## Crystals that contain rubidium, volume per atom and density

Computed with SevenNet-l3i5 (SevenNet 0.13.0): volume per atom and density for 9 crystals that contain rubidium. The mean atomic mass is not a computed result, it follows from the formula.

```
crystal     structure  volume per atom (Å³)  density (g/cm³)  mean atomic mass (u)
RbLuMg4Sb4       P2/m                 30.04              4.7                 84.47
RbYMg4Sb4        P2/m                 30.36              4.1                 75.86
RbAgCl2         P-3m1                 28.94              3.8                 66.06
RbTaO3           Amm2                 13.73              7.6                 62.88
Rb2LiOs2O6        R-3                 15.19              6.5                 59.48
RbMnCuN2        P-4m2                 16.38              4.7                 46.39
RbScRu2O6       I-42m                 12.01              5.9                 42.86
RbYMn2O6        P-6m2                 12.99              4.9                 38.02
RbKZn2F6        Fm-3m                 14.37              4.3                 36.93
```

The largest volume per atom belongs to RbYMg4Sb4 (30.36 Å³) and the smallest to RbScRu2O6 (12.01 Å³). The volume per atom and the mean atomic mass tend to move together: larger volume per atom, higher mean atomic mass. RbMnCuN2 and RbTaO3 go against this: RbMnCuN2 has the larger volume per atom (16.38 Å³ vs 13.73 Å³), yet its mean atomic mass is lower (46.39 u vs 62.88 u). Averaged over the 4 crystals that contain oxygen, the volume per atom is 13.48 Å³, against 24.02 Å³ for the rest.